# Electron affinity, band gap and ionisation energy of sheets that contain tellurium

The table below lists the electron affinity, band gap and ionisation energy of 10 sheets that contain tellurium, all calculated with PBEsol+D3(BJ) in GPAW 26.7.0. The calculations start from structures that had already been relaxed with PBE+D3(BJ).

```
crystal               form  electron affinity (eV)  band gap (eV)  ionisation energy (eV)
Bi2Sb2Te3S3   single layer                     4.6          0.750                   5.350
Bi2TeSe2      single layer                     4.6          1.134                   5.726
Bi3SbTe6          2 layers                     4.5          0.456                   4.935
Bi2Sb4Te6Se3      2 layers                     4.3          0.462                   4.774
Bi2Te3            2 layers                     4.3          0.580                   4.869
Bi4Sb2Te9         2 layers                     4.2          0.499                   4.745
Sb2Te3            2 layers                     4.1          0.414                   4.531
Ga4TeSe3          2 layers                     4.1          1.186                   5.249
InCuTe2           3 layers                     4.0          0.253                   4.206
GaTeCl        single layer                     3.9          2.388                   6.335
```

Of the crystals in the table, GaTeCl has the highest ionisation energy, at 6.335 eV, and InCuTe2 has the lowest ionisation energy, at 4.206 eV. On the whole, the ionisation energy goes up with the band gap: where the band gap is larger, the ionisation energy tends to be higher too. The tendency does not hold everywhere. Compare Bi4Sb2Te9 and Bi3SbTe6: the band gap is 0.499 eV for Bi4Sb2Te9 and 0.456 eV for Bi3SbTe6, while the ionisation energy is 4.745 eV for Bi4Sb2Te9 and 4.935 eV for Bi3SbTe6, so the ionisation energy of Bi4Sb2Te9 is lower.